**Results for crystals that contain titanium: volume per atom and density**

Below are calculated values of volume per atom and density for 7 crystals that contain titanium. All calculations used PBE in VASP 6.6.1.

| crystal | structure | volume per atom (Å³) | density (g/cm³) |
|---|---|---|---|
| Ba2TiRuO6 | P4/mmm | 13.11 | 6.58 |
| TiNb3Ru4 | Cmmm | 15.56 | 9.75 |
| TiTa3C4 | Pm-3m | 10.99 | 12.06 |
| TiCoCu2 | Pmmm | 12.51 | 7.76 |
| Ti8Si5Ge3 | Cm | 15.50 | 4.96 |
| Ti3V3C2N4 | C2/m | 9.34 | 5.58 |
| TiCrMoN3 | P3m1 | 9.51 | 6.92 |

- The data give no clear link between the density and the volume per atom.
- For reference, density equals mean atomic mass over volume per atom. The factor 1.6605 converts u/Å³ to g/cm³.
- Of all entries, TiNb3Ru4 has the largest volume per atom (15.56 Å³). The smallest belongs to Ti3V3C2N4 (9.34 Å³).